With PBE in VASP 6.6.1, the Fermi velocity and density were calculated for 7 crystals of space group R3m. The table collects the results.

| crystal | mean Fermi velocity (×10⁵ m/s) | density (g/cm³) |
|---|---|---|
| TaGaGeC | 6.79 | 8.029 |
| NiCu2Ag | 5.17 | 9.203 |
| In2Au | 10.61 | 9.375 |
| In2Cu | 10.41 | 7.470 |
| TiAl2Co | 2.13 | 4.471 |
| TiTaC2 | 4.84 | 7.668 |
| MgIrSb2 | 5.15 | 6.415 |

- At the top end of the density range stands In2Au with 9.375 g/cm³. The bottom end is TiAl2Co with 4.471 g/cm³.
- Sorting by Fermi velocity brings out a trend: the density is mostly higher where the Fermi velocity is higher, even if not in every case.
- Against this tendency, In2Cu has a higher Fermi velocity than NiCu2Ag (10.41 ×10⁵ m/s against 5.17 ×10⁵ m/s) but a lower density (7.470 g/cm³ against 9.203 g/cm³).
- With Fermi velocity values of 5.17 ×10⁵ m/s and 5.15 ×10⁵ m/s, NiCu2Ag and MgIrSb2 are almost alike in this respect. Their density, however, differs clearly, at 9.203 g/cm³ and 6.415 g/cm³.